This table holds 12 point defects in crystals that contain oxygen. Each row gives the maximum atomic spin moment and gap between filled and empty levels, calculated with BLYP in VASP. Before these calculations we relax all structures with PBE.

```
crystal    crystal structure                                      defect  max. spin moment of an atom (μB)  gap between filled and empty levels (eV)
BaZrO3      cubic perovskite                                    8.33% As                              0.33                                      0.00
Hf2SiGeO8                I-4                  In-doped, cell of 24 atoms                              0.08                                      0.00
NaScO2                  R-3m                Sc vacancy, cell of 27 atoms                              0.31                                      0.00
Y2Si2O7                 C2/m                 Y vacancy, cell of 32 atoms                              0.30                                      0.00
SnO2                    Pbcn                  Ga-doped, cell of 24 atoms                              0.26                                      0.02
SrTiO3                   R3m                  Bi-doped, cell of 35 atoms                              0.19                                      0.23
ZrHfGe2O8                I-4  Ge vacancy (site 1 of 2), cell of 23 atoms                              0.59                                      0.34
TaNbO5                Pmc2_1                                       10% N                              0.54                                      0.40
Ta2O5                   Cmmm                                        5% N                              0.46                                      0.80
TiSi2O6                   C2                   P-doped, cell of 36 atoms                              0.36                                      1.01
GeO2                  P3_121                   N-doped, cell of 27 atoms                              0.59                                      1.11
Na2SO4                  Fddd                 S vacancy, cell of 27 atoms                              1.23                                      1.77
```

The gap between filled and empty levels and the maximum atomic spin moment tend to rise together. A larger gap between filled and empty levels usually goes with a larger maximum atomic spin moment. BaZrO3 with 8.33% As has a gap between filled and empty levels of 0.00 eV and a maximum atomic spin moment of 0.33 μB. Bi-doped SrTiO3 has a larger gap between filled and empty levels, 0.23 eV. Its maximum atomic spin moment, 0.19 μB, is nonetheless smaller. This pair goes against the trend.